Worked example on films that contain magnesium: ionisation energy and electron affinity

For this exercise, the ionisation energy and electron affinity of 10 films that contain magnesium were calculated with PBEsol, using VASP 6.6.1, and collected in the table below.

<table>
<tr><th>crystal</th><th>crystal structure</th><th>film</th><th>ionisation energy (eV)</th><th>electron affinity (eV)</th></tr>
<tr><td>Mg3Br4F2(100)</td><td>I4/mmm</td><td>11.6 Å</td><td>7.274</td><td>3.8</td></tr>
<tr><td>MgTa2O6(001)</td><td>P4_2/mnm</td><td>18.4 Å</td><td>7.483</td><td>4.8</td></tr>
<tr><td>MgPbS2(010)</td><td>Pmmn</td><td>8.5 Å</td><td>4.506</td><td>3.2</td></tr>
<tr><td>Cs2MgCdBr6(10-10)</td><td>P-3m1</td><td>19.7 Å</td><td>5.826</td><td>2.5</td></tr>
<tr><td>MgZnO2(001)</td><td>I4_1/amd</td><td>8.5 Å</td><td>4.540</td><td>3.2</td></tr>
<tr><td>MgSnO3(11-20)</td><td>R-3</td><td>10.6 Å</td><td>6.811</td><td>5.4</td></tr>
<tr><td>MgCdSeS(11-20)</td><td>R3m</td><td>6.2 Å</td><td>5.895</td><td>3.7</td></tr>
<tr><td>Sr4MgZnN4(100)</td><td>Cmmm</td><td>10.8 Å</td><td>3.124</td><td>2.9</td></tr>
<tr><td>MgZn3O4(11-20)</td><td>R3m</td><td>6.5 Å</td><td>5.790</td><td>4.1</td></tr>
<tr><td>Mg3HgTe2S2(11-20)</td><td>P3m1</td><td>10.8 Å</td><td>5.248</td><td>3.7</td></tr>
</table>

On the whole, the electron affinity was larger where the ionisation energy was higher. One exception was Cs2MgCdBr6(10-10). Its ionisation energy of 5.826 eV was higher than the 4.506 eV of MgPbS2(010), but its electron affinity of 2.5 eV was smaller than the 3.2 eV of MgPbS2(010). We also recorded an exception for MgCdSeS(11-20) against MgZn3O4(11-20). With ionisation energy values of 5.895 eV and 5.790 eV, MgCdSeS(11-20) was the one with the higher ionisation energy, but its electron affinity (3.7 eV) was smaller than that of MgZn3O4(11-20) (4.1 eV). Taking only the 3 crystals that contain zinc, we obtained a mean ionisation energy of 4.485 eV, compared with 6.149 eV for all others. With an ionisation energy of 5.826 eV, Cs2MgCdBr6(10-10) was close to MgZn3O4(11-20) at 5.790 eV. Their electron affinities, however, were clearly apart, at 2.5 eV and 4.1 eV. At one end of the range stood MgTa2O6(001), with an ionisation energy of 7.483 eV, the highest ionisation energy in the table. At the other end stood Sr4MgZnN4(100), with 3.124 eV.